Net spin moment per atom and volume per atom for a set of crystals that contain cobalt

We calculated the net spin moment per atom and volume per atom of 9 crystals that contain cobalt with RPBE, using the unnamed code, and collected the results in the table below.

| crystal | net moment per atom (μB) | volume per atom (Å³) |
|---|---|---|
| CrCo2Si (Heusler) | 1.000 | 11.4 |
| CoMo (CsCl type) | 1.117 | 13.8 |
| FeCo2Si (Heusler) | 1.402 | 11.4 |
| CoMo (R-3m) | 0.411 | 13.6 |
| Ba2CoMoO6 (Fm-3m) | 0.300 | 13.8 |
| Li2Co3Ni3C2 (P-4m2) | 0.144 | 10.7 |
| VCo2Si (Heusler) | 0.747 | 11.7 |
| TiAlCo2 (P4/mmm) | 0.249 | 12.8 |
| CoMo (P4/mmm) | 0.685 | 13.6 |

The 4 crystals that contain molybdenum have a mean volume per atom of 13.7 Å³, compared with 11.6 Å³ for the others. For this set of crystals, knowing the volume per atom tells us little about the net spin moment per atom.